The data set covers 12 crystals of the CsCl type. For each of them it gives the density of states near the Fermi level and Fermi velocity, calculated with PBEsol using FLEUR. Before these calculations, the crystal structures had been relaxed with r2SCAN.

```json
[
  {"crystal": "HfRu", "DOS within 0.2 eV of the Fermi level (states/eV per atom)": 0.23, "mean Fermi velocity (×10⁵ m/s)": 6.936},
  {"crystal": "AgSn", "DOS within 0.2 eV of the Fermi level (states/eV per atom)": 0.37, "mean Fermi velocity (×10⁵ m/s)": 11.780},
  {"crystal": "InAg", "DOS within 0.2 eV of the Fermi level (states/eV per atom)": 0.40, "mean Fermi velocity (×10⁵ m/s)": 11.752},
  {"crystal": "VRe", "DOS within 0.2 eV of the Fermi level (states/eV per atom)": 0.49, "mean Fermi velocity (×10⁵ m/s)": 5.269},
  {"crystal": "YAg", "DOS within 0.2 eV of the Fermi level (states/eV per atom)": 0.65, "mean Fermi velocity (×10⁵ m/s)": 5.414},
  {"crystal": "ThP", "DOS within 0.2 eV of the Fermi level (states/eV per atom)": 0.77, "mean Fermi velocity (×10⁵ m/s)": 4.982},
  {"crystal": "ThAs", "DOS within 0.2 eV of the Fermi level (states/eV per atom)": 0.82, "mean Fermi velocity (×10⁵ m/s)": 4.628},
  {"crystal": "ThSb", "DOS within 0.2 eV of the Fermi level (states/eV per atom)": 1.02, "mean Fermi velocity (×10⁵ m/s)": 4.002},
  {"crystal": "LuRu", "DOS within 0.2 eV of the Fermi level (states/eV per atom)": 1.09, "mean Fermi velocity (×10⁵ m/s)": 4.816},
  {"crystal": "ThBi", "DOS within 0.2 eV of the Fermi level (states/eV per atom)": 1.10, "mean Fermi velocity (×10⁵ m/s)": 3.795},
  {"crystal": "IrPb", "DOS within 0.2 eV of the Fermi level (states/eV per atom)": 1.38, "mean Fermi velocity (×10⁵ m/s)": 3.489},
  {"crystal": "HfMo", "DOS within 0.2 eV of the Fermi level (states/eV per atom)": 1.79, "mean Fermi velocity (×10⁵ m/s)": 4.336}
]
```

A higher density of states near the Fermi level usually comes with a lower Fermi velocity in this table, with some exceptions. Not every pair follows this. HfMo has a higher density of states near the Fermi level than ThBi, 1.79 states/eV per atom against 1.10 states/eV per atom, yet its Fermi velocity is higher: 4.336 ×10⁵ m/s against 3.795 ×10⁵ m/s.